# Density of states near the Fermi level, surface energy and work function in films that contain rhodium

Below are density of states near the Fermi level, surface energy and work function for 20 films that contain rhodium. The values come from r2SCAN calculations run in VASP.

```
crystal         crystal structure    film  DOS within 0.2 eV of the Fermi level (states/eV per atom)  surface energy (J/m²)  work function (eV)
ThAlRh(10-10)               P-62m  12.3 Å                                                       0.64                  1.536               2.810
RhO2(110)                  rutile   6.3 Å                                                       0.73                  1.453               6.636
MnRhSb(110)          half-Heusler   4.2 Å                                                       0.56                  1.189               4.259
ThRh2Si2(100)              I4/mmm   4.1 Å                                                       0.86                  1.929               4.407
Pt3Rh(111)             Cu3Au type   6.7 Å                                                       2.12                  1.863               5.626
ThRh2(10-10)             P6_3/mmc   4.0 Å                                                       0.97                  1.550               3.232
LiRh2As(110)              Heusler   6.2 Å                                                       0.40                  1.096               3.805
YRh2Ge2(100)               I4/mmm   8.2 Å                                                       0.54                  1.740               4.221
Al2NiRh(110)               P4/mmm   4.1 Å                                                       0.53                  1.923               4.863
ThRhSi3(100)                 I4mm   6.4 Å                                                       0.49                  1.346               3.860
HfRh3(111)             Cu3Au type   4.5 Å                                                       1.06                  2.285               4.515
Zr2Rh(101)                 I4/mcm   4.2 Å                                                       1.15                  1.756               3.611
Pt5Rh(110)                 P4/mmm   5.8 Å                                                       1.67                  2.130               5.638
Rh2Ru5(100)                  C2/m   4.4 Å                                                       1.48                  2.793               4.692
ThGaRh(10-10)               P-62m  12.3 Å                                                       0.65                  1.514               2.856
RhRu(001)                    C2/m  12.3 Å                                                       1.31                  2.757               4.996
Al3NiPtRh(110)               P4mm   8.3 Å                                                       0.46                  1.590               4.866
YRh2Si2(100)               I4/mmm   6.0 Å                                                       0.55                  2.082               4.233
LaRhSi(001)                 P2_13   6.3 Å                                                       0.58                  1.387               3.311
LaRhGe3(100)                 I4mm   6.6 Å                                                       0.33                  1.032               3.974
```

The table shows a tendency: a higher surface energy goes mostly with a higher density of states near the Fermi level. Al2NiRh(110) and RhO2(110) go against this. Al2NiRh(110) has the higher surface energy (1.923 J/m² against 1.453 J/m²), yet its density of states near the Fermi level is lower: 0.53 states/eV per atom against 0.73 states/eV per atom. Of all entries, Pt3Rh(111) shows the highest density of states near the Fermi level (2.12 states/eV per atom) and LaRhGe3(100) the lowest (0.33 states/eV per atom). Mean density of states near the Fermi level: 1.42 states/eV per atom for the 3 crystals that contain platinum, 0.75 states/eV per atom for the others.